Calculations with LDA in the unnamed plane-wave code gave the volumes per atom of 9 crystals that contain gold. These values are collected in the table. The mean atomic mass is not a calculated result. It follows from the formula.

```
crystal,mean atomic mass (u),volume per atom (Å³)
NiCu2Au (P2/m),96,12.239
MgAu (CsCl type),111,16.674
Ni2Cu3Au3 (P2/m),112,12.874
AuPdSn8 (C222),125,23.521
CuAuSb (P4/nmm),127,19.293
Cd2AgAu (Heusler),132,17.477
Ni2CuAu5 (P2/m),146,14.431
Au2PtIr (P-6m2),195,15.471
AuPt (WC type),196,15.663
```

The table shows no clear relation between the mean atomic mass and the volume per atom. 3 crystals in the table contain nickel. Their mean volume per atom is 13.181 Å³. The others average 18.017 Å³.